# A table of calculated mean nearest-neighbour distance, band gap and density for crystals that contain magnesium

For 10 crystals that contain magnesium, the mean nearest-neighbour distance, band gap and density were computed at the PBE+D3(BJ) level with VASP. The values are given in the table.

```
crystal,mean nearest-neighbour distance (Å),band gap (eV),density (g/cm³)
MgB2I8 (P-3m1),2.31,0.850,4.10
MgHgSe2 (P-6m2),2.62,0.248,5.43
Mg2PbIBr5 (Pm),2.82,2.761,4.74
Mg4AsI5 (I4/mmm),2.76,1.046,4.10
SrMgO2 (P4/mmm),2.40,1.844,4.28
MgI2 (P6_3mc),2.91,3.371,4.59
MgO (zinc blende),1.98,3.637,2.81
MgPb3I8 (P2/m),3.10,2.410,5.77
MgCu2 (cubic Laves),2.59,0.000,6.08
MgO (P4/nmm),1.99,1.802,2.26
```

Across the table, the density and the mean nearest-neighbour distance mostly increased together. Against this tendency, the density of MgCu2 (6.08 g/cm³) exceeded that of MgI2 (4.59 g/cm³), while the mean nearest-neighbour distance of MgCu2, at 2.59 Å, was smaller than that of MgI2, at 2.91 Å. Grouping the crystals showed a mean density of 3.12 g/cm³ for the 3 that contain oxygen, against 4.97 g/cm³ for all others.

Band gaps calculated with PBE+D3(BJ) are usually smaller than measured ones.